**The mean nearest-neighbour distance and density of crystals that contain fluorine**

We calculated the mean nearest-neighbour distance and density of 10 crystals that contain fluorine with SevenNet-l3i5 in SevenNet. The table reports the results. The mean atomic mass in the table comes from the chemical formula, not from the calculations.

| crystal | mean nearest-neighbour distance (Å) | mean atomic mass (u) | density (g/cm³) |
|---|---|---|---|
| CeTl3F6 (Fm-3m) | 2.54 | 86.7 | 6.07 |
| CsCdF3 (cubic perovskite) | 2.47 | 60.5 | 5.28 |
| SbF3 (Fm-3m) | 2.46 | 44.7 | 6.44 |
| Ca3CdF8 (Cmmm) | 2.38 | 32.1 | 3.82 |
| KAgF3 (P4/mmm) | 2.38 | 40.8 | 3.98 |
| RbZnF3 (cubic perovskite) | 2.27 | 41.6 | 4.71 |
| KZnF3 (cubic perovskite) | 2.23 | 32.3 | 3.81 |
| CaMnF4 (I4/mcm) | 2.18 | 28.5 | 3.55 |
| Mg2FeNiF8 (Immm) | 2.01 | 26.3 | 3.72 |
| AlFeF5 (Immm) | 1.84 | 25.4 | 3.44 |

The mean nearest-neighbour distance broadly follows the mean atomic mass. Compare RbZnF3 with Ca3CdF8. The mean atomic mass is 41.6 u for RbZnF3 and 32.1 u for Ca3CdF8. The mean nearest-neighbour distance, however, is 2.27 Å for RbZnF3 and 2.38 Å for Ca3CdF8, so it is smaller for RbZnF3. The mean nearest-neighbour distance ranges from 1.84 Å for AlFeF5 to 2.54 Å for CeTl3F6.